### A table of change in volume per atom and maximum gap near the Fermi level for zinc-doped crystals that contain arsenic

Below are the change in volume per atom and maximum gap near the Fermi level of 14 zinc-doped crystals that contain arsenic. None of these numbers comes from experiment. They were all calculated in VASP 6.6.1 at the PBE level.

| crystal | crystal structure | defect | change in volume (%) | max. gap near the Fermi level (eV) |
|---|---|---|---|---|
| GaAl3As4 | P-4m2 | Zn-doped, cell of 32 atoms | -0.13 | 1.256 |
| GaAlAs2 | R3m | Zn-doped, cell of 28 atoms | -0.19 | 0.759 |
| Al3Ga3AsP5 | Cm | Zn-doped, cell of 24 atoms | -0.27 | 1.181 |
| AlInAs2 | R3m | Zn-doped, −1.2% biaxial strain in the (0001) plane, cell of 28 atoms | -0.43 | 0.435 |
| Al2SbAs | R3m | Zn-doped, cell of 28 atoms | -0.49 | 0.470 |
| Al6GaAs7 | R3m | Zn-doped, cell of 42 atoms | -0.05 | 0.916 |
| AlGa3As3P | Cm | Zn-doped, cell of 32 atoms | -0.20 | 0.614 |
| AlBAs2 | R3m | Zn-doped, cell of 28 atoms | 2.37 | 0.702 |
| AlAs | wurtzite | Zn-doped, cell of 36 atoms | -0.06 | 1.607 |
| AlGa2As3 | Imm2 | Zn-doped, cell of 30 atoms | -0.25 | 0.679 |
| AlGa5As2P4 | P3m1 | Zn-doped, cell of 36 atoms | -0.33 | 0.322 |
| Ga3As2P | P3m1 | Zn-doped, cell of 24 atoms | -0.38 | 0.454 |
| Al5As4P | R3m | Zn-doped, cell of 30 atoms | -0.10 | 1.185 |
| Al3In3As5P | P3m1 | Zn-doped, cell of 36 atoms | -0.27 | 0.388 |

Start with the extremes. Zn-doped AlBAs2 has the largest change in volume per atom in the table, at 2.37 %. Zn-doped Al2SbAs has the smallest, at -0.49 %. A rough rule holds in this set. A larger maximum gap near the Fermi level tends to come with a larger change in volume per atom. Treat it as a tendency only. Here is a case that breaks the rule. Zn-doped GaAl3As4 has a maximum gap near the Fermi level of 1.256 eV, Zn-doped AlBAs2 one of 0.702 eV. So the maximum gap near the Fermi level is larger for Zn-doped GaAl3As4. Its change in volume per atom is -0.13 %, though, and that is smaller than 2.37 % for Zn-doped AlBAs2. Another exception is Zn-doped Al2SbAs compared with Zn-doped AlGa5As2P4. The maximum gap near the Fermi level of Zn-doped Al2SbAs is larger (0.470 eV vs. 0.322 eV). Its change in volume per atom, however, is smaller (-0.49 % vs. -0.33 %).